Density of states near the Fermi level, change in volume per atom and distance to the site's neighbours across a set of point defects in crystals that contain tantalum

The table below lists the calculated density of states near the Fermi level, change in volume per atom and distance to the site's neighbours of 9 point defects in crystals that contain tantalum, obtained with PBE in Quantum ESPRESSO.

| crystal | crystal structure | defect | DOS within 0.4 eV of the Fermi level (states/eV per atom) | change in volume (%) | mean distance to neighbours (Å) |
|---|---|---|---|---|---|
| TaNbP2 | Pmm2 | 25% Hf | 0.335 | 1.713 | 2.614 |
| Ta2Nb4CN2 | C2 | 8.33% Pb | 0.428 | 2.173 | 2.472 |
| TaB2 | P6/mmm | 12.5% Nb | 0.320 | 0.082 | 2.447 |
| Ba2HfTaO6 | P4/mmm | Cl-doped, cell of 30 atoms | 0.204 | 3.765 | 2.372 |
| ZrTaC2 | R-3m | Hf-doped, cell of 28 atoms | 0.280 | -0.243 | 2.318 |
| Ti2Ta2NbC5 | C2/m | 10% B | 0.315 | 0.887 | 2.239 |
| Ta3NbN4 | Pmm2 | Mo-doped, cell of 32 atoms | 0.086 | -0.468 | 2.230 |
| TaNbN2 | P-6m2 | C-doped, cell of 36 atoms | 0.229 | 0.177 | 2.203 |
| Ta2NbSiC2 | I4mm | Mo-doped, cell of 30 atoms | 0.365 | -0.625 | 2.180 |

Among these crystals, TaNbP2 with 25% Hf has the largest distance to the site's neighbours at 2.614 Å, while Mo-doped Ta2NbSiC2 has the smallest at 2.180 Å. Looking down the table, the crystals with a larger distance to the site's neighbours mostly show a larger change in volume per atom as well.

TaNbP2 with 25% Hf does not fit this tendency: its distance to the site's neighbours is larger than that of Cl-doped Ba2HfTaO6 (2.614 Å against 2.372 Å), yet its change in volume per atom is smaller (1.713 % against 3.765 %). A similar case is TaB2 with 12.5% Nb compared with Ti2Ta2NbC5 with 10% B. Although the distance to the site's neighbours of TaB2 with 12.5% Nb is larger (2.447 Å versus 2.239 Å), its change in volume per atom is smaller, at 0.082 % compared with 0.887 %.